The values in this table were calculated, not taken from elsewhere: net spin moment per atom, surface energy and density of states near the Fermi level for 10 films with (110) faces, from PBEsol runs in Quantum ESPRESSO 7.5.

| crystal | crystal structure | film | net moment per atom (μB) | surface energy (J/m²) | DOS within 0.2 eV of the Fermi level (states/eV per atom) |
|---|---|---|---|---|---|
| HfTiCrN3(110) | I4mm | 8.6 Å | 0.44 | 1.3 | 0.25 |
| MnAu4(110) | I4/m | 9.1 Å | 0.86 | 1.4 | 0.39 |
| Al2CoAg(110) | P4/mmm | 8.1 Å | 0.01 | 1.6 | 0.50 |
| FeNiB2(110) | Amm2 | 6.2 Å | 0.12 | 2.3 | 0.54 |
| MnNi(110) | CsCl type | 8.1 Å | 2.16 | 2.0 | 0.63 |
| MnFe2Ni3(110) | Pmmm | 8.1 Å | 1.80 | 2.4 | 0.87 |
| MnAl2Fe(110) | P4/mmm | 8.1 Å | 0.92 | 2.2 | 0.89 |
| BeCo(110) | CsCl type | 10.9 Å | 0.26 | 3.1 | 0.98 |
| FeCo4(110) | I4/mmm | 5.2 Å | 1.96 | 2.9 | 1.25 |
| Co3IrRu(110) | I4mm | 3.7 Å | 1.10 | 3.0 | 1.51 |

There was a general tendency for a higher surface energy to go with a higher density of states near the Fermi level. FeNiB2(110) and MnNi(110) did not fit this. The surface energy of FeNiB2(110) was higher (2.3 J/m² against 2.0 J/m²), but its density of states near the Fermi level was lower, 0.54 states/eV per atom against 0.63 states/eV per atom. Taking only the 4 crystals that contain cobalt, I got a mean surface energy of 2.6 J/m². The others gave a mean of 1.9 J/m².